For 11 crystals of three elements, the net spin moments per atom were calculated with PBE+D2 using Quantum ESPRESSO, and the results are collected in the table below. The crystal structures were relaxed beforehand with PBE. The calculations do not produce the mean atomic mass, which is determined by the formula of each crystal.

| crystal | mean atomic mass (u) | net moment per atom (μB) |
|---|---|---|
| Fe2Co3Cu3 (P4mm) | 60 | 1.3 |
| MnIn2Ni (P4/mmm) | 86 | 0.8 |
| YCo4Si (P-6m2) | 59 | 0.7 |
| CaMnSi (P4/nmm) | 41 | 0.7 |
| AlFeF5 (Immm) | 25 | 0.6 |
| MnAl2Ni (P4/mmm) | 42 | 0.5 |
| VCo4Mo (C2/m) | 64 | 0.5 |
| AlCoCu (Pm) | 50 | 0.2 |
| Ti2MnFe (P4/mmm) | 52 | 0.1 |
| Mn4S3O3 (R32) | 36 | 0.0 |
| Mn2TeS (P-6m2) | 67 | 0.0 |

Fe2Co3Cu3 and YCo4Si have almost the same mean atomic mass (60 u and 59 u) but clearly different values of net spin moment per atom (1.3 μB and 0.7 μB). No clear trend links the mean atomic mass to the net spin moment per atom across this set.